Calculated values of density, formation energy, minimum direct gap and lattice parameter a for crystals with the wurtzite structure

Using optB86b-vdW in VASP, we calculate the density, formation energy, minimum direct gap and lattice parameter a for each of 6 crystals with the wurtzite structure. The table shows the values.

\begin{tabular}{lrrrr}
\hline
crystal & density (g/cm³) & formation energy (eV/atom) & minimum direct gap (eV) & a (Å) \\
\hline
CdS & 4.7 & -0.702 & 1.1 & 4.161 \\
MgS & 2.1 & -1.585 & 3.4 & 4.029 \\
SiGe & 3.8 & 0.052 & 0.4 & 3.942 \\
ZnS & 4.1 & -0.906 & 2.1 & 3.815 \\
BeS & 2.4 & -1.236 & 5.2 & 3.433 \\
SiC & 3.2 & -0.282 & 4.0 & 3.087 \\
\hline
\end{tabular}

Sorting the rows by minimum direct gap shows that the lattice parameter a mostly drops along the way, so a larger minimum direct gap tends to mean a smaller lattice parameter a. The tendency does not hold for CdS and SiGe. Although CdS has the larger minimum direct gap of the two, 1.1 eV against 0.4 eV, its lattice parameter a of 4.161 Å is larger than the 3.942 Å of SiGe. Of all entries, CdS shows the largest lattice parameter a (4.161 Å) and SiC the smallest lattice parameter a (3.087 Å).